# Computed elastic constant C11, elastic constant C13 and elastic constant C33 of selected crystals that contain silicon

Listed below are the calculated elastic constant C11, elastic constant C13 and elastic constant C33 of 17 crystals that contain silicon. The calculations were done with rigid-ion Morse in LAMMPS.

| crystal | structure | C11 (GPa) | C13 (GPa) | C33 (GPa) |
|---|---|---|---|---|
| SiGeSn2O8 | P-4m2 | 133.26 | 87.72 | 110.5 |
| SiGeSn2O8 | I-4 | 297.73 | 83.35 | 161.4 |
| Mg3SiO5 | P4/nmm | 259.68 | 118.22 | 185.5 |
| CaLi2SiO4 | P3_121 | 122.63 | 78.41 | 189.7 |
| TiSiO4 | P-3m1 | 152.85 | 74.80 | 198.4 |
| MgZn2SiO5 | P4/nmm | 273.70 | 123.29 | 198.7 |
| Sr2SiO4 | I4/mmm | 162.06 | 116.29 | 210.8 |
| Mg3ZnSi2Sn2O12 | R3 | 325.44 | 70.75 | 246.6 |
| ZrSiGeSnO8 | I-4 | 423.81 | 111.57 | 273.1 |
| TiZn2SiO6 | P4/mmm | 353.27 | 136.93 | 280.2 |
| TiSi2SnO8 | I-4m2 | 356.10 | 144.46 | 291.0 |
| Mg2TiSiO6 | R3 | 347.47 | 80.40 | 299.1 |
| Mg3ZnSi2O8 | P-3m1 | 142.61 | 67.30 | 332.2 |
| Li2ZrSiO5 | P4/nmm | 373.24 | 90.43 | 336.8 |
| ZnSiO3 | R-3 | 378.76 | 83.58 | 376.8 |
| SiGeO4 | P-42_1m | 447.13 | 209.96 | 597.2 |
| SiO2 | rutile | 458.11 | 247.64 | 601.7 |

The elastic constant C11 is highest for SiO2 (458.11 GPa) and lowest for CaLi2SiO4 (122.63 GPa). Looking down the table, one sees that the elastic constant C33 mostly follows the elastic constant C11: crystals with a higher elastic constant C11 usually have a higher elastic constant C33. The trend does not hold for SiGeSn2O8 (I-4) and Mg3ZnSi2O8. Although SiGeSn2O8 (I-4) has the higher elastic constant C11 of the two (297.73 GPa against 142.61 GPa), its elastic constant C33 is lower than that of Mg3ZnSi2O8 (161.4 GPa against 332.2 GPa).

It should be kept in mind that such calculations cannot tell whether every one of these crystals can actually be made. Some are known only on paper.